Band gap, density, volume per atom and effective electron mass, computed for crystals of three elements

For 8 crystals of three elements, this entry gives band gap, density, volume per atom and effective electron mass as obtained from PBE+SOC calculations in SIESTA.

| crystal | structure | band gap (eV) | density (g/cm³) | volume per atom (Å³) | electron mass (mₑ) |
|---|---|---|---|---|---|
| LiAgS | P4/nmm | 0.977 | 4.989 | 16.29 | 0.2 |
| RbCdF3 | cubic perovskite | 3.201 | 4.661 | 18.16 | 0.4 |
| NaBrF2 | R-3m | 2.313 | 2.997 | 19.52 | 1.1 |
| RbLiH2 | P4/mmm | 1.866 | 1.934 | 20.27 | 0.6 |
| RbNaH2 | P4/mmm | 2.061 | 2.081 | 22.03 | 0.5 |
| RbKH2 | P4/mmm | 2.823 | 2.045 | 25.70 | 0.5 |
| CsRbH2 | P4/mmm | 2.202 | 2.964 | 30.87 | 0.4 |
| CsPbBr3 | cubic perovskite | 0.631 | 4.443 | 43.34 | 0.1 |

In most cases, a crystal whose density is higher has a smaller effective electron mass. Against the trend, NaBrF2 combines a higher density than RbKH2 (2.997 g/cm³ versus 2.045 g/cm³) with a larger effective electron mass (1.1 mₑ versus 0.5 mₑ). In this set the effective electron mass is largest for NaBrF2 (1.1 mₑ) and smallest for CsPbBr3 (0.1 mₑ). Close in density at 2.997 g/cm³ and 2.964 g/cm³, NaBrF2 and CsRbH2 stand well apart in effective electron mass, at 1.1 mₑ and 0.4 mₑ.